I calculated the density and volume per atom of 12 crystals that contain oxygen with PET-OMat-S+D3(BJ), using UPET 0.3.1, and collected the results in the following table. The mean atomic mass in the table was not a result of the calculations but followed directly from the formula of each crystal.

| crystal | structure | density (g/cm³) | mean atomic mass (u) | volume per atom (Å³) |
|---|---|---|---|---|
| ScGa2InO6 | R3 | 5.9 | 40 | 11.118 |
| Hf4Si2GeSnO16 | P-4m2 | 7.2 | 51 | 11.634 |
| Sc2O3 | P6/mmm | 3.1 | 28 | 14.783 |
| ZrPbBr2O2 | P4mm | 6.7 | 82 | 20.333 |
| Nb2Cd2O7 | Fd-3m | 6.0 | 48 | 13.136 |
| GeO2 | P4_12_12 | 4.0 | 35 | 14.589 |
| Ta2O5 | Pmmn | 7.5 | 63 | 13.998 |
| Li2TaNbO6 | R-3 | 6.0 | 38 | 10.705 |
| BaTi2O5 | C2 | 5.1 | 39 | 12.857 |
| Ca5Se4O | I4/mmm | 3.8 | 53 | 23.341 |
| Li2TaNbO6 | I4mm | 5.0 | 38 | 12.667 |
| RuO4 | C2/c | 3.5 | 33 | 15.657 |

Ta2O5 came out with the highest density, 7.5 g/cm³, and Sc2O3 with the lowest density, 3.1 g/cm³. I found that a higher mean atomic mass usually went together with a higher density.

This did not hold for Ca5Se4O and Li2TaNbO6 (R-3). The mean atomic mass of Ca5Se4O was higher, 53 u against 38 u, yet its density was lower, 3.8 g/cm³ against 6.0 g/cm³. Even with heavier atoms, Ca5Se4O ended up less dense than Li2TaNbO6 (R-3). The reason was the volume per atom, which was 23.341 Å³ for Ca5Se4O and only 10.705 Å³ for Li2TaNbO6 (R-3).